The following 15 films with (110) faces were calculated with HSE06+D3(BJ), using VASP. For each crystal the table shows the minimum direct gap and ionisation energy. We took the structures as relaxed with PBEsol and did not relax them again.

```
crystal        crystal structure                     film  minimum direct gap (eV)  ionisation energy (eV)
LiAsSe2(110)                C2/m                   10.9 Å                    0.940                    5.47
InAs(110)            zinc blende                   12.9 Å                    1.240                    5.24
InSb(110)            zinc blende                   11.5 Å                    1.298                    4.88
CdGeAs2(110)               I-42d                    8.4 Å                    1.408                    5.35
GaCuSe2(110)               I-42d                    7.9 Å                    2.185                    5.83
SrTe(110)              rock salt                   18.7 Å                    2.202                    4.63
AlSb(110)            zinc blende                    4.4 Å                    2.240                    5.59
BAs(110)                       –  14 Å, As at the surface                    2.327                    5.50
Zn5S3O2(110)                   –   10 Å, O at the surface                    2.497                    6.18
CuI(110)             zinc blende                   10.6 Å                    2.943                    5.57
SiC(110)             zinc blende          9.2 Å, H-capped                    2.979                    5.75
Zn5Se2S3(110)                  –  10 Å, Se at the surface                    3.251                    6.32
ZnS(110)             zinc blende                    9.5 Å                    3.663                    6.74
SnC(110)             zinc blende          3.6 Å, H-capped                    4.199                    5.53
LiCl(110)              rock salt                    3.6 Å                    6.456                    7.97
```

The minimum direct gap and the ionisation energy tend to go together in this table: a larger minimum direct gap usually comes with a higher ionisation energy. Compare SnC(110) with Zn5S3O2(110). Although SnC(110) has the larger minimum direct gap (4.199 eV versus 2.497 eV), its ionisation energy of 5.53 eV is lower than the 6.18 eV of Zn5S3O2(110). Of the crystals in the table, 3 contain sulfur. Their mean ionisation energy is 6.41 eV, while the others average 5.61 eV.